# Crystals that contain selenium: calculated volume per atom and density

This table gathers calculated values of volume per atom and density for 8 crystals that contain selenium. The calculations used PET-OMAD-S+D3(BJ) and were run in UPET. The mean atomic mass comes from the formula alone and needs no calculation.

| crystal | structure | volume per atom (Å³) | mean atomic mass (u) | density (g/cm³) |
|---|---|---|---|---|
| Mo2SeS3 | P3m1 | 16.852 | 61.18 | 6.028 |
| W2SeS3 | Pmn2_1 | 17.157 | 90.47 | 8.756 |
| WMo3Se5S3 | P3m1 | 17.806 | 80.23 | 7.482 |
| ZnCu2SiSe4 | I-42m | 20.050 | 67.06 | 5.553 |
| WTeSe | Pnma | 21.170 | 130.14 | 10.208 |
| MgZn3Cd2Se6 | P31m | 24.033 | 76.59 | 5.292 |
| Bi2Sb2Te3Se3 | R3m | 28.098 | 128.12 | 7.572 |
| Hg3Te2Se | P3m1 | 31.469 | 155.99 | 8.231 |

The mean atomic mass and the volume per atom broadly rise together: where the mean atomic mass is higher, the volume per atom is mostly larger. W2SeS3 and ZnCu2SiSe4 go against this trend: W2SeS3 has the higher mean atomic mass of the two (90.47 u against 67.06 u), yet its volume per atom is smaller (17.157 Å³ against 20.050 Å³). Hg3Te2Se shows the largest volume per atom in the table, at 31.469 Å³, while Mo2SeS3 shows the smallest, at 16.852 Å³. For the 3 crystals that contain tellurium, the volume per atom averages 26.912 Å³. The other crystals average 19.180 Å³.